## Density, minimum direct gap and effective electron mass computed for crystals that contain gallium

For this table I ran the unnamed code with HSE06 on 13 crystals that contain gallium and took their density, minimum direct gap and effective electron mass from the output. The mean atomic mass is not something I calculated. It follows directly from the formula.

```
crystal,structure,density (g/cm³),minimum direct gap (eV),mean atomic mass (u),electron mass (mₑ)
AlGaIn2S4,I-42m,4.0,0.676,56.8,0.192
Sc2Ga2InN5,C2/m,6.4,3.310,41.4,0.539
Ga4GeSb2Se,I-42m,5.3,0.633,84.3,0.043
AlGaCu2SeS3,P1,4.2,2.380,49.9,0.207
Al2Ga4As3P3,P3m1,4.2,1.819,54.2,0.198
LuGaO3,R-3c,9.0,5.600,58.5,0.372
AlGa2Cu3O6,C2/m,5.9,2.808,37.8,0.523
ZnGa2CdCu2S6,P1,4.4,1.643,53.1,0.188
LaGaO3,R-3c,7.3,5.632,51.3,0.476
GaAgHg2Te4,I-42m,6.8,0.558,136.1,0.044
AlGa3Sb3P,Pmm2,4.9,0.852,79.1,0.152
MgGaInTe4,I-4,5.0,2.143,102.7,0.171
Zn2GaAgTe4,I-42m,5.7,1.623,102.3,0.107
```

Of all the crystals here, Sc2Ga2InN5 has the largest effective electron mass, 0.539 mₑ, and Ga4GeSb2Se the smallest effective electron mass, 0.043 mₑ. I see a general trend: a larger effective electron mass usually comes with a larger minimum direct gap. One case that goes against this is AlGaIn2S4 and MgGaInTe4: AlGaIn2S4 has the larger effective electron mass of the two (0.192 mₑ against 0.171 mₑ), yet its minimum direct gap of 0.676 eV is smaller than the 2.143 eV of MgGaInTe4. Sc2Ga2InN5 and LaGaO3 likewise do not fit. Although the effective electron mass of Sc2Ga2InN5 is larger (0.539 mₑ versus 0.476 mₑ), Sc2Ga2InN5 has a minimum direct gap of 3.310 eV, which is smaller than the 5.632 eV I got for LaGaO3. The 3 crystals that contain oxygen have a mean effective electron mass of 0.457 mₑ. For the others it is 0.184 mₑ.

Whether all these crystals can be made is not something these calculations reveal, and some of them exist only on paper.